For 20 crystals with the rock-salt structure, the lattice parameter a and density were computed at the PBE level with VASP. The results are collected in the table. No calculation is required for the mean atomic mass, which is determined by the formula.

```
crystal  a (Å)  density (g/cm³)  mean atomic mass (u)
KLi      7.364             0.77                  23.0
SrB      5.961             3.09                  49.2
TiAl     5.290             3.36                  37.4
TiB      4.532             4.18                  29.3
SeF      5.195             4.64                  49.0
CaRu     5.674             5.13                  70.6
NiSi     4.740             5.41                  43.4
LaSb     6.550             6.16                 130.3
ZrC      4.710             6.56                  51.6
InSb     6.149             6.76                 118.3
CdTe     6.130             6.92                 120.0
BiS      5.953             7.59                 120.5
GaMo     5.129             8.15                  82.8
CuRu     4.910             9.23                  82.3
PtBr     5.468            11.18                 137.5
TaAs     5.272            11.60                 127.9
WSn      5.540            11.82                 151.3
AuB      4.701            13.29                 103.9
PtB      4.532            14.70                 102.9
PtIr     5.190            18.41                 193.7
```

Among the crystals listed, PtIr has the highest density, at 18.41 g/cm³, and KLi the lowest, at 0.77 g/cm³. Crystals with a higher mean atomic mass tend to have a higher density as well. An exception is formed by LaSb and CuRu: the mean atomic mass of LaSb (130.3 u) is higher than that of CuRu (82.3 u), yet its density (6.16 g/cm³) is lower than that of CuRu (9.23 g/cm³). That LaSb is less dense than CuRu in spite of its heavier atoms is due to the space those atoms occupy. The volume per atom is 35.1 Å³, compared with 14.8 Å³ for CuRu, and since density is the mean atomic mass divided by the volume per atom, this is sufficient to make LaSb the less dense crystal. Averaged over the 3 crystals that contain platinum, the density is 14.76 g/cm³. For the other crystals the average is 6.74 g/cm³.